For 6 films that contain phosphorus, the band gap, ionisation energy and electron affinity were calculated with r2SCAN in VASP. The results are given below. All structures had previously been relaxed with PBE.

```
crystal,crystal structure,film,band gap (eV),ionisation energy (eV),electron affinity (eV)
Al3GaPN3(11-20),P3m1,6.6 Å,1.5,5.14,3.6
InP(110),zinc blende,6.3 Å,1.0,5.43,4.5
Ga2AsP(11-20),R3m,8.0 Å,1.2,5.27,4.1
Al2PN(11-20),P3m1,8.7 Å,1.5,5.27,3.7
BP(10-10),wurtzite,11.1 Å,0.8,5.18,4.4
BaZnPF(100),P4/nmm,8.3 Å,1.5,3.93,2.4
```

There is an inverse tendency: where the band gap is larger, the electron affinity is usually smaller. Compare InP(110) and BP(10-10): the band gap is 1.0 eV for InP(110) and 0.8 eV for BP(10-10), so InP(110) has the larger band gap. Its electron affinity is nevertheless larger, at 4.5 eV against 4.4 eV.